Below are 9 crystals that contain rhodium with their maximum zone-centre phonon frequency without LO shift and density. Each value was calculated in VASP 6.6.1 with r2SCAN.

| crystal | structure | max. phonon at Γ, no LO shift (cm⁻¹) | density (g/cm³) |
|---|---|---|---|
| ThRh2 | P6_3/mmc | 147.5 | 12.8 |
| NbRh3 | Cu3Au type | 219.6 | 11.5 |
| InRh | CsCl type | 176.3 | 10.9 |
| Al2PtRh | P4/mmm | 391.5 | 10.6 |
| Rh3Pb2Te2 | R-3m | 241.2 | 10.5 |
| Zr2Rh | I4/mcm | 204.7 | 7.9 |
| YRh2Si2 | I4/mmm | 443.3 | 7.2 |
| Al2Rh | antifluorite | 312.6 | 5.3 |
| Al3Rh | P4/mmm | 322.2 | 5.1 |

Among these crystals, the density of ThRh2 is highest, at 12.8 g/cm³. The density of Al3Rh is lowest, at 5.1 g/cm³. Sorting by maximum zone-centre phonon frequency without LO shift roughly reverses the order by density. Crystals with a higher maximum zone-centre phonon frequency without LO shift mostly have a lower density. One exception is Al2PtRh. It has a higher maximum zone-centre phonon frequency without LO shift than Zr2Rh (391.5 cm⁻¹ against 204.7 cm⁻¹), but its density is higher (10.6 g/cm³ against 7.9 g/cm³). The 3 crystals that contain aluminium have a mean density of 7.0 g/cm³. The others have a mean of 10.1 g/cm³.